We calculated the band gaps of 8 crystals that contain silicon with HSE06. The calculations were run in VASP, and the results are collected in the table below. Before these calculations, the structures had been relaxed with another method, PBE. Unlike the other columns, the mean atomic mass was not calculated but simply taken from the formula.

| crystal | structure | mean atomic mass (u) | band gap (eV) |
|---|---|---|---|
| MgSiN2 | Pna2_1 | 20 | 5.3 |
| TiSiSn2O8 | Immm | 37 | 3.5 |
| MgSiP2 | Pna2_1 | 29 | 2.6 |
| TiSi5N8 | R-3m | 21 | 2.3 |
| Si14GePb | P-42m | 42 | 0.6 |
| SiGe7 | P3m1 | 67 | 0.5 |
| ZrSi5Ge6 | P3m1 | 56 | 0.5 |
| ZrSiTe | P4/nmm | 82 | 0.0 |

The largest band gap in the table belongs to MgSiN2 (5.3 eV). The smallest band gap belongs to ZrSiTe (0.0 eV). As a rule, crystals with a higher mean atomic mass have a smaller band gap, though the tendency is not strict.

TiSiSn2O8 and TiSi5N8 show an exception. The mean atomic mass is higher for TiSiSn2O8 (37 u, against 21 u for TiSi5N8), yet the band gap of TiSiSn2O8 is larger: 3.5 eV against 2.3 eV. A mean band gap of 0.5 eV is found for the 3 crystals that contain germanium, against 2.7 eV for all other crystals in the table.